# Minimum direct gap, ionisation energy and electron affinity of films with (110) faces from calculation

In what follows, 7 films with (110) faces are compared by their minimum direct gap, ionisation energy and electron affinity, all calculated with revPBE+D3(BJ) in CP2K 2026.2. Structural relaxation preceded these calculations and was done with PBE.

| crystal | crystal structure | film | minimum direct gap (eV) | ionisation energy (eV) | electron affinity (eV) |
|---|---|---|---|---|---|
| SrCa2BiP(110) | – | 9 Å, Bi at the surface | 0.727 | 3.54 | 3.3 |
| KNaGeF6(110) | F-43m | 11.7 Å | 5.264 | 8.21 | 2.9 |
| SnSiO4(110) | I4_1/amd | 9.3 Å | 1.670 | 7.90 | 6.2 |
| InAs(110) | zinc blende | 8.7 Å | 0.855 | 4.86 | 4.0 |
| Sr3Ca6BiAs2P3(110) | – | 9 Å, As at the surface | 0.456 | 3.34 | 3.1 |
| Na2Te(110) | antifluorite | 7.8 Å | 2.136 | 4.45 | 2.5 |
| Sr3Ca6BiSb2P3(110) | – | 9 Å, Sb at the surface | 0.868 | 3.50 | 3.1 |

Between Sr3Ca6BiAs2P3(110) and KNaGeF6(110) lies the full spread in minimum direct gap, from 0.456 eV to 5.264 eV. Broadly, the ionisation energy and the minimum direct gap move in the same direction: the higher the one, the larger the other, with some exceptions. One exception is SrCa2BiP(110): its ionisation energy is higher than that of Sr3Ca6BiSb2P3(110) (3.54 eV against 3.50 eV), yet its minimum direct gap, 0.727 eV, is smaller than that of Sr3Ca6BiSb2P3(110), 0.868 eV. The 3 crystals that contain calcium have a mean minimum direct gap of 0.684 eV, the others one of 2.481 eV.